I calculated the maximum gap near the Fermi level, distance to the site's neighbours, substitution energy and change in volume per atom of 12 chlorine-doped crystals that contain oxygen with PBE, using VASP, and collect the results in the table below.

```
crystal	crystal structure	defect	max. gap near the Fermi level (eV)	mean distance to neighbours (Å)	substitution energy (eV)	change in volume (%)
NaTlO2	R-3m	Cl-doped, cell of 28 atoms	0.529	2.72	0.9	5.706
MgZn3O4	P3m1	Cl-doped, cell of 32 atoms	1.072	2.43	2.5	4.348
BaSr2Ti3O9	P-3m1	Cl-doped, cell of 30 atoms	1.695	2.44	3.1	4.389
Ba2LaNbO6	C2/m	Cl-doped, cell of 30 atoms	3.193	2.57	3.3	3.650
TaAlPb2O6	P4/mmm	Cl-doped, cell of 30 atoms	2.162	2.78	3.5	13.841
HfSi2SnO8	Cmm2	Cl-doped, cell of 24 atoms	0.991	2.47	3.8	7.561
CeO2	fluorite	Cl-doped, cell of 24 atoms	1.822	2.58	3.8	5.597
HfSnO4	Cmmm	Cl-doped, cell of 24 atoms	1.665	2.53	3.8	6.364
Ba2ZrTiO6	P4mm	Cl-doped, cell of 40 atoms	2.466	2.49	4.5	4.697
Al2P3H3O9	P6_3/m	Cl-doped, cell of 34 atoms	2.494	2.33	4.6	5.600
ZrHf3O8	Pmm2	Cl-doped, cell of 24 atoms	3.687	2.68	5.1	7.206
MgO	R-3m	Cl-doped, −2.4% biaxial strain in the (111) plane, cell of 32 atoms	4.365	2.31	8.5	3.832
```

I observe a general tendency for the maximum gap near the Fermi level to be larger in crystals whose substitution energy is higher, with some exceptions. This does not hold for Cl-doped HfSi2SnO8 and Cl-doped BaSr2Ti3O9. Although Cl-doped HfSi2SnO8 has the higher substitution energy (3.8 eV against 3.1 eV), its maximum gap near the Fermi level (0.991 eV) is smaller than that of Cl-doped BaSr2Ti3O9 (1.695 eV). The maximum gap near the Fermi level ranges from 0.529 eV for Cl-doped NaTlO2 to 4.365 eV for Cl-doped MgO. All defects are neutral, and their energies refer to atoms exchanged with the pure elements.